Crystals of four elements compared by effective electron mass, density and mean nearest-neighbour distance

Take 15 crystals of four elements. Their effective electron mass, density and mean nearest-neighbour distance were worked out with mBEEF in VASP 6.6.1, and that is what the table shows.

| crystal | electron mass (mₑ) | density (g/cm³) | mean nearest-neighbour distance (Å) |
|---|---|---|---|
| La2MgHfO6 (R3) | 4.1 | 7.351 | 2.1185 |
| MgZrTiO5 (Cmc2_1) | 2.5 | 4.086 | 1.9424 |
| Ba2NiPtO6 (P3m1) | 2.5 | 7.085 | 2.0894 |
| Sr2NiPtO6 (P-3m1) | 1.4 | 6.570 | 2.0606 |
| Ca2NiPtO6 (P-3m1) | 1.3 | 5.772 | 2.0066 |
| KNaNb2O6 (R3m) | 1.2 | 4.420 | 2.0062 |
| MgHfAl2O6 (R3) | 1.1 | 6.077 | 1.8986 |
| LaYAl2O6 (P4/mmm) | 0.6 | 6.026 | 2.0101 |
| Lu2MgHfO6 (R3) | 0.5 | 8.691 | 2.0731 |
| BaSrPb2O6 (Imm2) | 0.5 | 7.857 | 2.2601 |
| BaNa2SiTe4 (I-42m) | 0.4 | 4.165 | 2.7898 |
| Cs8TeSeS2 (C2/m) | 0.4 | 3.588 | 3.6110 |
| YScIn2N4 (P2/m) | 0.2 | 6.780 | 2.3203 |
| MgCd2HgS4 (I-42m) | 0.2 | 4.795 | 2.4912 |
| Cd2SiSnP4 (I-4) | 0.1 | 4.405 | 2.3672 |

La2MgHfO6 comes out with the largest effective electron mass in the table, 4.1 mₑ, while Cd2SiSnP4 has the smallest, 0.1 mₑ. Looking across the table, a larger mean nearest-neighbour distance tends to come with a smaller effective electron mass. An exception is La2MgHfO6: its mean nearest-neighbour distance is larger than that of MgHfAl2O6 (2.1185 Å against 1.8986 Å), yet its effective electron mass is larger (4.1 mₑ against 1.1 mₑ). The mean effective electron mass is 1.6 mₑ for the 10 crystals that contain oxygen and 0.3 mₑ for all the rest. The mean nearest-neighbour distance of Ba2NiPtO6 is 2.0894 Å and that of Lu2MgHfO6 is 2.0731 Å, about the same. Their effective electron masses, though, come out quite different: 2.5 mₑ and 0.5 mₑ.